### Calculated values: formation energy, lattice parameter a and density of crystals of space group Pm-3n

The table lists the formation energy, lattice parameter a and density of 11 crystals of space group Pm-3n, calculated with SevenNet-0 in SevenNet.

```
crystal  formation energy (eV/atom)  a (Å)  density (g/cm³)
ReW3                        -0.1090   5.05             19.0
PtMo3                       -0.2254   5.02             12.7
Pt3O4                       -0.4495   5.66             11.9
Nb3Pt                       -0.3985   5.21             11.1
V3Pt                        -0.4399   4.82             10.3
V3Pb                         0.2647   5.03              9.4
Nb3Co                       -0.0216   5.08              8.6
Fe3As                       -0.1033   4.61              8.2
V3Sn                        -0.0628   4.96              7.4
V3Ge                        -0.3379   4.77              6.9
V3Si                        -0.4696   4.71              5.8
```

The table shows no clear relation between the formation energy and the lattice parameter a.